## Table of maximum gap near the Fermi level and maximum atomic spin moment: point defects in crystals that contain scandium

Calculated values of maximum gap near the Fermi level and maximum atomic spin moment follow for 10 point defects in crystals that contain scandium. Method: HSE06. Program: VASP 6.6.1. The structures had been relaxed beforehand with r2SCAN.

```
crystal    crystal structure                                                     defect  max. gap near the Fermi level (eV)  max. spin moment of an atom (μB)
Sc2O3                   C2/m                                 Ti-doped, cell of 45 atoms                               2.719                               0.8
ScTaO4                  P2/c                                 Mo-doped, cell of 24 atoms                               2.239                               0.8
ScAl2GaO6                 R3                 Al vacancy (site 1 of 2), cell of 39 atoms                               4.599                               0.6
ScAlO3                   R3c                                                     25% Zr                               5.907                               0.6
ScGaN2                  R-3m                               Ga vacancy, cell of 27 atoms                               2.144                               0.3
ScVO4                 I4_1/a                                                     25% Pb                               2.959                               0.3
ScAsO4              I4_1/amd                                                     25% Si                               4.716                               0.2
ScAl2GaN4                 Pm  N vacancy (next to 1 Al, 2 Ga and 1 Sc), cell of 31 atoms                               1.509                               0.2
ScAlN2                  P3m1                                  O-doped, cell of 36 atoms                               4.129                               0.1
ScN              zinc blende                                N vacancy, cell of 31 atoms                               1.810                               0.0
```

- The smallest maximum gap near the Fermi level is that of the N vacancy in ScAl2GaN4, 1.509 eV. The largest is that of ScAlO3 with 25% Zr, 5.907 eV.
- Knowing the maximum gap near the Fermi level of a crystal in this table says little about its maximum atomic spin moment.
- Mean maximum gap near the Fermi level: 3.857 eV for the 6 crystals that contain oxygen, 2.398 eV for the rest.